**Minimum direct gap, volume per atom and refractive index in crystals that contain magnesium**

Values of minimum direct gap, volume per atom and refractive index are given for 7 crystals that contain magnesium. All were obtained from AM05 calculations performed with VASP.

<table>
<tr><th>crystal</th><th>minimum direct gap (eV)</th><th>volume per atom (Å³)</th><th>long-wavelength refractive index</th></tr>
<tr><td>Mg3ZnTe4 (P-43m)</td><td>1.9</td><td>32.37</td><td>2.49</td></tr>
<tr><td>K2MgH4 (I4/mmm)</td><td>3.8</td><td>15.72</td><td>1.80</td></tr>
<tr><td>MgS (zinc blende)</td><td>3.4</td><td>22.75</td><td>2.01</td></tr>
<tr><td>MgTe (wurtzite)</td><td>2.4</td><td>33.82</td><td>2.34</td></tr>
<tr><td>MgS (rock salt)</td><td>3.7</td><td>17.43</td><td>2.33</td></tr>
<tr><td>MgTiO3 (P4mm)</td><td>3.2</td><td>12.46</td><td>2.02</td></tr>
<tr><td>MgS (NiAs type)</td><td>3.5</td><td>17.54</td><td>2.34</td></tr>
</table>

Of the crystals listed, Mg3ZnTe4 has the highest refractive index (2.49) and K2MgH4 the lowest (1.80). A higher refractive index tends to accompany a smaller minimum direct gap, though not in every case.

Contrary to this tendency, the minimum direct gap of MgS (rock salt) (3.7 eV) is larger than that of MgS (zinc blende) (3.4 eV), even though the refractive index of MgS (rock salt) (2.33) is higher than that of MgS (zinc blende) (2.01). Although their refractive index is almost equal, 2.34 for MgTe and 2.33 for MgS (rock salt), the two differ clearly in minimum direct gap: 2.4 eV against 3.7 eV.